Calculated densities of states near the Fermi level of crystals of space group Amm2

Values of densities of states near the Fermi level for 6 crystals of space group Amm2 are given below. They were calculated with the unnamed code at the r2SCAN+SOC level. All structures had first been relaxed using PBE. Unlike the other columns, the mean atomic mass follows directly from the formula.

```
crystal,DOS within 0.2 eV of the Fermi level (states/eV per atom),mean atomic mass (u)
Ga4Bi3As,0.102,123
WMoSi2Ge2,0.108,80
TiTaAl4,0.392,56
Sr4In2PN,0.461,78
VW2N3,0.499,77
TiAl4W,0.571,57
```

Crystals with a higher density of states near the Fermi level mostly have a lower mean atomic mass. VW2N3 and TiTaAl4 go against this tendency. VW2N3 has the higher density of states near the Fermi level of the two (0.499 states/eV per atom against 0.392 states/eV per atom). Yet its mean atomic mass is higher: 77 u against 56 u. The density of states near the Fermi level ranges from 0.102 states/eV per atom for Ga4Bi3As to 0.571 states/eV per atom for TiAl4W.